## A survey of Fermi velocity, density of states near the Fermi level and mean nearest-neighbour distance in crystals that contain antimony

For 9 crystals that contain antimony we collect here the Fermi velocity, density of states near the Fermi level and mean nearest-neighbour distance, obtained from calculations with PW91 in GPAW.

```
crystal             mean Fermi velocity (×10⁵ m/s)  DOS within 0.2 eV of the Fermi level (states/eV per atom)  mean nearest-neighbour distance (Å)
SnSb (rock salt)                             13.15                                                        0.5                                3.088
InCuAuSb (P3m1)                               9.64                                                        0.3                                2.716
InAgAuSb (P3m1)                               9.11                                                        0.4                                2.846
NiSb (rock salt)                              8.63                                                        0.7                                2.629
AuPdSnSb (P3m1)                               8.49                                                        0.4                                2.798
InAuPdSb (P3m1)                               8.24                                                        0.4                                2.789
AgPdSnSb (P3m1)                               8.15                                                        0.4                                2.779
NiSb (zinc blende)                            6.65                                                        0.9                                2.466
NiSb (NiAs type)                              5.93                                                        0.5                                2.606
```

The mean nearest-neighbour distance is largest for SnSb (3.088 Å) and smallest for NiSb (zinc blende) (2.466 Å). On the whole, the mean nearest-neighbour distance is larger in crystals whose Fermi velocity is higher, although not in every case. A counterexample is provided by InCuAuSb and AuPdSnSb. With a Fermi velocity of 9.64 ×10⁵ m/s, InCuAuSb lies above AuPdSnSb at 8.49 ×10⁵ m/s, but its mean nearest-neighbour distance, at 2.716 Å, is smaller than the 2.798 Å found for AuPdSnSb. Whether every crystal listed here can be made is not something these calculations can answer, and some are known only on paper.